# Results for crystals of space group C2/m: maximum zone-centre phonon frequency without LO shift and density

Below are maximum zone-centre phonon frequency without LO shift and density for 16 crystals of space group C2/m. All numbers come from our own PET-OMat-S calculations in UPET.

```
crystal     max. phonon at Γ, no LO shift (cm⁻¹)  density (g/cm³)
Pb6Te3Se2S                                   140             7.82
Ag3BiTe4                                     162             7.65
Zn5Ni4Pt                                     238             9.96
Zn2Ni3Sn2                                    239             7.78
Cu3Ir                                        243            12.55
MnCoNi2                                      276             8.47
Co3IrSi8                                     375             6.03
Fe5SnN6                                      529             7.26
Zr8C3N5                                      598             6.95
TiNb4N5                                      619             7.54
YGa5N6                                       648             6.72
ZrHfTiN3                                     650             8.89
Nb4V2C3N3                                    669             7.22
AlRuSb2O6                                    715             6.38
V2Cu2O7                                      881             3.44
HfMoO5                                       908             5.76
```

We see a general tendency for a higher density to go with a lower maximum zone-centre phonon frequency without LO shift. Not every pair follows the pattern. For ZrHfTiN3 and Co3IrSi8, the densities are 8.89 g/cm³ and 6.03 g/cm³, so ZrHfTiN3 has the higher density, yet the maximum zone-centre phonon frequencies without LO shift are 650 cm⁻¹ and 375 cm⁻¹, and the maximum zone-centre phonon frequency without LO shift of ZrHfTiN3 is the higher one. The comparison of Cu3Ir with Pb6Te3Se2S yields a further exception. Here Cu3Ir shows the higher density, 12.55 g/cm³ against 7.82 g/cm³ for Pb6Te3Se2S, and still its maximum zone-centre phonon frequency without LO shift is higher, namely 243 cm⁻¹ rather than 140 cm⁻¹. The 3 crystals that contain oxygen have a mean maximum zone-centre phonon frequency without LO shift of 835 cm⁻¹. The others average 414 cm⁻¹.